### Calculated band gaps for crystals that contain tin

We calculated the band gaps of 10 crystals that contain tin with TASK, using GPAW 26.7.0. The results are summarized in the table. Structural relaxation was done beforehand, with PBEsol. The mean atomic mass comes from the formula of each crystal rather than from the calculations.

```
crystal,band gap (eV),mean atomic mass (u)
Ca2ZrSnO6 (P4/mmm),4.547,39
Sr2TiSnO6 (I4/m),4.033,44
Si2GeSnO8 (Pmmm),3.765,31
MgCdGeSnO6 (R3),2.985,42
ZnCdSn2O6 (R3),2.833,51
ZnSnP2 (I-42d),1.850,62
SiSn (zinc blende),1.206,73
CdSnSeS (R3m),0.521,86
Si5Sn (P3m1),0.480,43
GeSnSeS (R3m),0.255,76
```

In most cases, a crystal whose mean atomic mass is higher has a smaller band gap. For ZnSnP2 and Si5Sn, the relation is reversed. The mean atomic mass of ZnSnP2 is higher (62 u against 43 u), but its band gap is larger (1.850 eV against 0.480 eV). The 5 crystals that contain oxygen have a mean band gap of 3.633 eV, while the others have a mean of 0.862 eV. Of all entries, GeSnSeS shows the smallest band gap, 0.255 eV, while Ca2ZrSnO6 shows the largest, 4.547 eV.